For 8 films that contain carbon, the surface energy and work function listed here come from calculations with r2SCAN, carried out in VASP 6.6.1.

\begin{tabular}{lrrrr}
\hline
crystal & crystal structure & film & surface energy (J/m²) & work function (eV) \\
\hline
LiC6(10-10) & P6/mmm & 7.5 Å & 3.984 & 5.7 \\
SiC(100) & C2/m & 5.0 Å & 1.921 & 4.5 \\
WMo2C3(010) & Cm & 4.3 Å & 3.719 & 4.4 \\
TaNbC2(11-20) & R-3m & 4.7 Å & 3.463 & 4.0 \\
YNi2B2C(100) & I4/mmm & 5.3 Å & 2.367 & 4.0 \\
TaC(110) & rock salt & 14.1 Å & 3.369 & 4.0 \\
Sc2CO(10-10) & R-3m & 4.6 Å & 2.775 & 3.8 \\
ZrTiC2(11-20) & R-3m & 4.8 Å & 3.593 & 3.7 \\
\hline
\end{tabular}

At one end of the range stands LiC6(10-10), whose surface energy of 3.984 J/m² is the highest here. At the other end is SiC(100), with 1.921 J/m². The work function and the surface energy show no clear connection in this table.